### Computed effective hole mass, band gap and density across crystals of space group Pm

For 11 crystals of space group Pm, the effective hole mass, band gap and density were calculated with PBEsol using VASP, and the results are given below.

\begin{tabular}{lrrr}
\hline
crystal & hole mass (mₑ) & band gap (eV) & density (g/cm³) \\
\hline
ScAlGaInAs4 & 0.130 & 0.6 & 4.552 \\
Al2Ga3InAs4P2 & 0.136 & 0.9 & 4.501 \\
AlGa2In3P6 & 0.212 & 1.1 & 4.256 \\
Al7InSb3As2P3 & 0.225 & 0.4 & 3.825 \\
Al10Sb3As2P5 & 0.288 & 0.6 & 3.340 \\
Y3GaN4 & 0.589 & 1.2 & 5.219 \\
Rb2Y2S3O & 0.634 & 2.1 & 3.904 \\
La8Te3Se3N4 & 0.816 & 0.7 & 6.338 \\
TiSi2SnO8 & 1.536 & 1.6 & 5.098 \\
ZrHfSiGeO8 & 1.766 & 2.5 & 6.525 \\
HfTi2SiO8 & 1.849 & 1.7 & 5.823 \\
\hline
\end{tabular}

Crystals with a larger effective hole mass mostly have a larger band gap as well, though not without exception. Against this tendency, Al10Sb3As2P5 combines a larger effective hole mass than Al2Ga3InAs4P2 (0.288 mₑ against 0.136 mₑ) with a band gap that is smaller (0.6 eV against 0.9 eV). The largest effective hole mass in the table belongs to HfTi2SiO8 (1.849 mₑ), the smallest to ScAlGaInAs4 (0.130 mₑ). These calculations do not show whether all of these crystals can be made, and some exist only on paper.